We calculated the Poisson's ratio and longitudinal speed of sound of 7 crystals that contain silicon with SevenNet-0, using SevenNet 0.13.0. The results are shown in the table below.

| crystal | structure | Poisson's ratio | longitudinal speed of sound (km/s) |
|---|---|---|---|
| TiSiO4 | Fmmm | 0.4082 | 8.305 |
| HfZn4SiO8 | I-4 | 0.3835 | 5.253 |
| ZrCoRuSi2 | I-4m2 | 0.3741 | 5.933 |
| Si5Sn7 | Cm | 0.3739 | 3.773 |
| Zr2TaWSi4 | Pm | 0.3589 | 5.272 |
| Ba3SiO | Pm-3m | 0.3354 | 3.634 |
| Rb2SiF6 | Fm-3m | 0.3055 | 2.934 |

As a rule, crystals with a higher longitudinal speed of sound also have a higher Poisson's ratio, though the rule does not hold in every case. We can see an exception when we compare ZrCoRuSi2 with HfZn4SiO8. ZrCoRuSi2 has the higher longitudinal speed of sound (5.933 km/s against 5.253 km/s), and yet its Poisson's ratio of 0.3741 is lower than the 0.3835 of HfZn4SiO8. The Poisson's ratio spans a range from 0.3055 for Rb2SiF6 up to 0.4082 for TiSiO4. These are the lowest and highest values in the table.